### Computed minimum direct gaps of selected crystals that contain potassium

The table lists the minimum direct gaps of 7 crystals that contain potassium, calculated with WC in GPAW. All structures used here had previously been relaxed with PBE. Unlike the other columns, the mean atomic mass is not calculated but taken from the formula.

| crystal | structure | mean atomic mass (u) | minimum direct gap (eV) |
|---|---|---|---|
| K4CdP2 | R-3m | 47.2 | 0.870 |
| K4HgP2 | R-3m | 59.8 | 0.962 |
| K2BrCl | P4/mmm | 48.4 | 4.568 |
| KLiNb2O6 | R32 | 32.8 | 1.863 |
| KNaSe | Pnma | 47.0 | 1.938 |
| KSbS2 | R-3m | 56.2 | 1.329 |
| K4ZnP2 | R-3m | 40.5 | 0.967 |

The minimum direct gap is largest for K2BrCl (4.568 eV) and smallest for K4CdP2 (0.870 eV). No clear relation between the minimum direct gap and the mean atomic mass can be seen in this table. Of the crystals in the table, 3 contain phosphorus. Their mean minimum direct gap is 0.933 eV, while that of the others is 2.425 eV. For K4HgP2 and K4ZnP2, the minimum direct gap is nearly the same (0.962 eV, 0.967 eV), whereas the mean atomic mass is 59.8 u for K4HgP2 and 40.5 u for K4ZnP2. The minimum direct gap does not change monotonically along K4ZnP2 0.967 eV, K4CdP2 0.870 eV, K4HgP2 0.962 eV, although only one element is replaced by the members of its group.